For 12 crystals that contain cadmium, I calculated mean nearest-neighbour distance and Young's modulus with PET-OMAD-S in UPET, and the table collects them.

| crystal | structure | mean nearest-neighbour distance (Å) | Young's modulus (GPa) |
|---|---|---|---|
| CdAgIrSn | P2_1 | 2.674 | 79 |
| MgCdO2 | I-42d | 2.032 | 84 |
| CdCu4S5 | R3m | 2.250 | 48 |
| CdAg2GeSe4 | I-42m | 2.479 | 40 |
| Cd4Te3Se | Amm2 | 2.725 | 37 |
| Al2CdSe4 | spinel | 2.570 | 71 |
| Cd3Au | Cu3Au type | 2.998 | 19 |
| Cd5SeS4 | Cm | 2.533 | 44 |
| ZnCdSe2 | Cm | 2.492 | 53 |
| Na2Cd3Se3S | R3m | 2.630 | 34 |
| Be5CdTe3S3 | P3m1 | 2.245 | 83 |
| Zn2Cd3HgTe6 | Cm | 2.710 | 41 |

There is a tendency for Young's modulus and mean nearest-neighbour distance to move in opposite directions: where the Young's modulus is higher, the mean nearest-neighbour distance is usually smaller. Against the tendency, CdAgIrSn and CdAg2GeSe4 stand the other way round in mean nearest-neighbour distance: CdAgIrSn has the higher Young's modulus (79 GPa vs. 40 GPa), but a mean nearest-neighbour distance of 2.674 Å, which is larger than 2.479 Å. MgCdO2 has the highest Young's modulus here (84 GPa), and Cd3Au the lowest (19 GPa).